Point defects in crystals that contain germanium: gap between filled and empty levels and defect formation energy

VASP was used to calculate the gap between filled and empty levels and defect formation energy of 10 point defects in crystals that contain germanium with PBEsol, and the results were entered in the table.

| crystal | crystal structure | defect | gap between filled and empty levels (eV) | defect formation energy (eV) |
|---|---|---|---|---|
| Zr3GeO8 | I-42m | Zr-on-Ge antisite, cell of 48 atoms | 4.097 | -4.41 |
| CsRbGe2Br6 | Pm | Ge interstitial, cell of 31 atoms | 1.718 | 1.35 |
| Si13Ge | Cm | Ge-on-Si antisite (site 3 of 13), cell of 42 atoms | 0.480 | 0.00 |
| Si3Ge | Pmm2 | Si-on-Ge antisite, +1% biaxial strain in the (100) plane, cell of 32 atoms | 0.223 | 0.03 |
| Si2Ge | C2/m | Ge-on-Si antisite (next to 2 Ge and 2 Si), −3% biaxial strain in the (001) plane, cell of 36 atoms | 0.065 | 0.11 |
| Si14GeSn | P-42m | Si vacancy (site 5 of 5), cell of 31 atoms | 0.000 | 3.52 |
| Cs2Ge2I3Br3 | Cm | Br interstitial, cell of 31 atoms | 0.000 | 0.31 |
| ZrHfTiGeO8 | I-4 | Li interstitial, cell of 25 atoms | 0.000 | 0.53 |
| Ge3Sn3N8 | Pm | Sn vacancy (site 1 of 3), cell of 27 atoms | 0.000 | 8.35 |
| Ge3TeSeS | Cm | Ge interstitial, cell of 25 atoms | 0.000 | 2.26 |

The table showed a tendency for crystals of larger gap between filled and empty levels to have a lower defect formation energy. Compared with the Ge-on-Si antisite in Si2Ge, the Ge interstitial in CsRbGe2Br6 had a larger gap between filled and empty levels, 1.718 eV against 0.065 eV, but a higher defect formation energy, 1.35 eV against 0.11 eV, contrary to the tendency. Each defect was neutral, and its energy was referred to atoms exchanged with the pure elements.